This log entry collects the density of states near the Fermi level, transverse speed of sound, Young's modulus and elastic constant C11 of 16 crystals of two elements, calculated at the PBEsol level in VASP.

```
crystal             DOS within 0.2 eV of the Fermi level (states/eV per atom)  transverse speed of sound (km/s)  Young's modulus (GPa)  C11 (GPa)
VH2 (fluorite)                                                           0.46                             4.486                 250.90     312.07
FeCo (WC type)                                                           1.74                             4.016                 401.49     548.34
NbRh3 (Cu3Au type)                                                       0.55                             3.754                 415.71     447.06
AlNi (WC type)                                                           0.38                             3.635                 198.97     223.66
Al3Cu (P-3m1)                                                            0.33                             3.014                  98.27     139.74
Nb2W3 (R-3m)                                                             0.47                             2.640                 276.93     402.68
Mg3Cd (P6_3/mmc)                                                         0.33                             2.633                  63.64      79.61
Zn6Mo (Fm-3m)                                                            0.73                             2.591                 130.14     148.81
ZrSb (rock salt)                                                         0.64                             2.359                 107.73     255.21
Ta2Nb (CdI2 type)                                                        1.30                             2.089                 169.51     280.73
Ta2Ag3 (I4/mmm)                                                          0.75                             1.908                 134.50     246.90
LiAg (I4_1/amd)                                                          0.32                             1.830                  54.68      60.53
Pt3Ge (Cu3Au type)                                                       0.39                             1.754                 155.90     299.76
TbBi (rock salt)                                                         3.82                             1.687                  71.44     135.37
InSe (rock salt)                                                         0.48                             1.518                  41.85      84.59
NaCd3 (Cu3Au type)                                                       0.35                             1.412                  36.37      50.54
```

Crystals with a higher Young's modulus tend to have a higher transverse speed of sound as well, though not in every case. An exception is Pt3Ge against Mg3Cd. Its Young's modulus is higher (155.90 GPa against 63.64 GPa), yet its transverse speed of sound is lower (1.754 km/s against 2.633 km/s). One more exception: Ta2Nb has a higher Young's modulus than Al3Cu (169.51 GPa against 98.27 GPa), and yet its transverse speed of sound of 2.089 km/s is lower than Al3Cu's 3.014 km/s. Looking down the transverse speed of sound column, the values run from 1.412 km/s for NaCd3 to 4.486 km/s for VH2.